My calculations with rSCAN in VASP gave the densities of states near the Fermi level of the 10 crystals that contain niobium shown in the table. For the geometry of each crystal I used structures relaxed earlier with r2SCAN. The mean atomic mass follows from the formula of each crystal and was not obtained from the calculations.

| crystal | structure | mean atomic mass (u) | DOS within 0.2 eV of the Fermi level (states/eV per atom) |
|---|---|---|---|
| NbPt2Mo5 | P-4m2 | 120.35 | 1.1 |
| NbVSiN | R3m | 46.48 | 0.9 |
| NbAl6Mo2 | C222 | 49.63 | 0.8 |
| NbAg | Pmma | 100.39 | 0.6 |
| NbAl3Mo4 | P4/mmm | 69.71 | 0.6 |
| TaNbSe5 | Pm | 95.53 | 0.6 |
| TiNbN2 | P4/mmm | 42.20 | 0.5 |
| Ti2NbSi2Ge | P2/m | 52.91 | 0.5 |
| NbSi2 | Cmcm | 49.69 | 0.4 |
| ZrNbPb2O6 | P4/mmm | 69.45 | 0.4 |

NbAl6Mo2 and NbSi2 have nearly the same mean atomic mass (49.63 u and 49.69 u), but their densities of states near the Fermi level are clearly different, at 0.8 states/eV per atom and 0.4 states/eV per atom. The mean atomic mass and the density of states near the Fermi level do not seem to be related in any clear way here. The 3 crystals that contain molybdenum have a mean density of states near the Fermi level of 0.8 states/eV per atom, while the others have a mean of 0.6 states/eV per atom.